**Calculated band gap and effective hole mass for crystals of space group P3m1 that contain phosphorus**

For 10 crystals of space group P3m1 that contain phosphorus, we calculated the band gap and effective hole mass with LDA in SIESTA, and the results are gathered in the table below. The crystal structures used here had been relaxed beforehand with PBEsol. The mean atomic mass is not a calculated result. It follows directly from the chemical formula.

```
crystal    band gap (eV)  mean atomic mass (u)  hole mass (mₑ)
AlB3P2N2            0.89                    19           0.399
Ga2BP3              0.77                    41           0.238
AlGa2P3             1.48                    43           0.236
AlGa5P6             1.30                    47           0.267
AlGaInP3            1.00                    51           0.241
AlInP2              1.35                    51           0.292
Ga2InP3             0.88                    58           0.183
GaInP2              0.57                    62           0.175
AlGaIn4P6           0.61                    62           0.199
GaIn2P3             0.53                    65           0.137
```

There is a general tendency for the effective hole mass to be smaller in crystals whose mean atomic mass is higher. An exception appears with AlInP2 and Ga2BP3. The effective hole mass of AlInP2 is larger (0.292 mₑ, against 0.238 mₑ for Ga2BP3), even though AlInP2 has the higher mean atomic mass (51 u, against 41 u). The 6 crystals that contain aluminium have a mean effective hole mass of 0.272 mₑ, while the others have a mean of 0.183 mₑ. The effective hole mass ranges from 0.137 mₑ for GaIn2P3 up to 0.399 mₑ for AlB3P2N2.